## Crystals of four elements compared by density, formation energy and volume per atom

Using GPAW, the density, formation energy and volume per atom of 9 crystals of four elements were calculated with r2SCAN. The results are set out in the table below. The mean atomic mass is not a result of the calculations. It follows directly from the chemical formula.

```
crystal	density (g/cm³)	formation energy (eV/atom)	mean atomic mass (u)	volume per atom (Å³)
NaLiSiH6 (F-43m)	1.248	-0.1305	7.12	9.469
Ti3V3Al2C4 (P-3m1)	4.695	-0.7777	33.20	11.743
ScAlInN3 (P3m1)	5.873	-1.0559	38.13	10.780
ZnIn2SiO6 (P-6m2)	6.012	-1.8591	41.91	11.575
TiMoSi3Ge (Amm2)	5.884	-0.3239	50.12	14.143
PdRuSiGe (P2_1)	9.134	-0.3993	77.05	14.008
MgAg2GeSe4 (I-42m)	5.031	-0.5290	78.57	25.932
Pd2Pt4Si2Ge (Immm)	13.039	-0.6321	124.66	15.877
CsPbI2Br (Pmmm)	4.866	-1.3943	134.76	45.987
```

Looking down the column for volume per atom, we find the largest value for CsPbI2Br (45.987 Å³) and the smallest for NaLiSiH6 (9.469 Å³). As a rule, though not always, the crystals whose mean atomic mass is higher are also those whose volume per atom is larger. The tendency has exceptions. One is ScAlInN3, which has a higher mean atomic mass than Ti3V3Al2C4 (38.13 u against 33.20 u) but a volume per atom of 10.780 Å³, smaller than the 11.743 Å³ of Ti3V3Al2C4. The mean volume per atom is 13.014 Å³ for the 5 crystals that contain silicon and 23.611 Å³ for the rest of the table.